Collected here are 9 crystals that contain palladium together with their degree of spin polarisation near the Fermi level, net spin moment per atom and density of states near the Fermi level, as calculated in GPAW with PBEsol. Before these calculations, the structures were relaxed with PBE, which is not the method used for the values themselves. Only the mean atomic mass is not a calculated result. It is obtained from the formula.

```
crystal	structure	degree of spin polarisation (%)	net moment per atom (μB)	DOS within 0.2 eV of the Fermi level (states/eV per atom)	mean atomic mass (u)
FePdPt	P3m1	51.8	1.22	0.791	119.12
Fe3Pd2Pt	P4/mmm	53.3	1.65	0.670	95.91
CoPd	R-3m	74.6	1.09	1.153	82.68
CoNiPd2	Cm	76.1	0.83	1.229	82.62
NiPd	C2/m	78.0	0.53	1.593	82.56
NiPd	NiAs type	78.3	0.52	1.832	82.56
MnCoCu3Pd3	P-4m2	72.8	0.83	1.136	77.97
Co2Pd	CdI2 type	60.8	1.26	0.889	74.76
Fe4Pd	R-3m	63.4	2.24	0.924	65.96
```

Crystals with a larger net spin moment per atom tend to have a lower density of states near the Fermi level. Fe4Pd and FePdPt provide a counterexample. The net spin moment per atom of Fe4Pd is larger (2.24 μB against 1.22 μB), but the density of states near the Fermi level of Fe4Pd is higher (0.924 states/eV per atom against 0.791 states/eV per atom).